Drude plasma energy and Young's modulus for a set of crystals that contain carbon

For 19 crystals that contain carbon, the table gives Drude plasma energy and Young's modulus. The values come from PBEsol calculations run in the unnamed code.

```json
[
  {"crystal": "ZrWC", "structure": "P3m1", "Drude plasma energy (eV)": 1.753, "Young's modulus (GPa)": 185},
  {"crystal": "HfTiC", "structure": "Cmmm", "Drude plasma energy (eV)": 3.729, "Young's modulus (GPa)": 277},
  {"crystal": "TaSiC2", "structure": "R3m", "Drude plasma energy (eV)": 3.830, "Young's modulus (GPa)": 243},
  {"crystal": "HfVMoC2", "structure": "R3m", "Drude plasma energy (eV)": 3.849, "Young's modulus (GPa)": 354},
  {"crystal": "RuMoSiC", "structure": "P3m1", "Drude plasma energy (eV)": 3.902, "Young's modulus (GPa)": 211},
  {"crystal": "WGeC2", "structure": "P3m1", "Drude plasma energy (eV)": 3.913, "Young's modulus (GPa)": 248},
  {"crystal": "ZrHfC", "structure": "R3m", "Drude plasma energy (eV)": 3.956, "Young's modulus (GPa)": 192},
  {"crystal": "ZrVWC2", "structure": "R3m", "Drude plasma energy (eV)": 4.173, "Young's modulus (GPa)": 354},
  {"crystal": "V2GeC", "structure": "R3m", "Drude plasma energy (eV)": 4.302, "Young's modulus (GPa)": 294},
  {"crystal": "Hf2NbC2N", "structure": "P3m1", "Drude plasma energy (eV)": 4.822, "Young's modulus (GPa)": 468},
  {"crystal": "Ta2AlC", "structure": "R3m", "Drude plasma energy (eV)": 5.026, "Young's modulus (GPa)": 323},
  {"crystal": "HfTi2C2N", "structure": "P-3m1", "Drude plasma energy (eV)": 5.109, "Young's modulus (GPa)": 480},
  {"crystal": "Ti3C2N", "structure": "I4/mmm", "Drude plasma energy (eV)": 5.239, "Young's modulus (GPa)": 500},
  {"crystal": "TiTaSiC3", "structure": "Imm2", "Drude plasma energy (eV)": 5.309, "Young's modulus (GPa)": 436},
  {"crystal": "TaVWC2", "structure": "R3m", "Drude plasma energy (eV)": 5.594, "Young's modulus (GPa)": 400},
  {"crystal": "TiAlC2", "structure": "R-3m", "Drude plasma energy (eV)": 5.687, "Young's modulus (GPa)": 261},
  {"crystal": "WMoC", "structure": "Pmn2_1", "Drude plasma energy (eV)": 5.986, "Young's modulus (GPa)": 446},
  {"crystal": "ZrHfCN", "structure": "P4/mmm", "Drude plasma energy (eV)": 6.252, "Young's modulus (GPa)": 466},
  {"crystal": "Ti2NbCN2", "structure": "I4/mmm", "Drude plasma energy (eV)": 6.478, "Young's modulus (GPa)": 503}
]
```

The highest Drude plasma energy in the table belongs to Ti2NbCN2, at 6.478 eV, and the lowest to ZrWC, at 1.753 eV. As a rule, the entries with a higher Young's modulus are also those with a higher Drude plasma energy. Hf2NbC2N and TiAlC2 go against this: Hf2NbC2N has the higher Young's modulus of the two (468 GPa against 261 GPa), yet its Drude plasma energy is lower, 4.822 eV against 5.687 eV.